Volume per atom and density: calculated values for crystals that contain zirconium

The 7 crystals that contain zirconium in this table are compared by volume per atom and density. The calculations used PET-OMat-S and were run in UPET.

```
crystal     structure  volume per atom (Å³)  density (g/cm³)
ZrNbCrN3         I4mm                10.883              7.1
Zr2HfN3        P2_1/m                11.981              9.3
Zr3Hf4C3N4       I4mm                12.248             10.5
ZrIn2PbO6         R32                14.058              7.4
ZrTiSi2O8          Pm                19.948              2.2
ZrS2         fluorite                20.475              4.2
ZrHf             Cmmm                22.590              9.9
```

Sorted by density, the crystals show no systematic order in volume per atom. The density follows from two quantities: the mean atomic mass and the volume per atom. Dividing the first (in u) by the second (in Å³) and multiplying by 1.6605 yields g/cm³. Of the crystals listed, ZrHf has the largest volume per atom, 22.590 Å³, and ZrNbCrN3 has the smallest, 10.883 Å³. Among the 3 crystals that contain nitrogen, the volume per atom averages 11.704 Å³, and among the others it averages 19.268 Å³.

These calculations say nothing about whether each crystal can be made. Some of the crystals exist only on paper.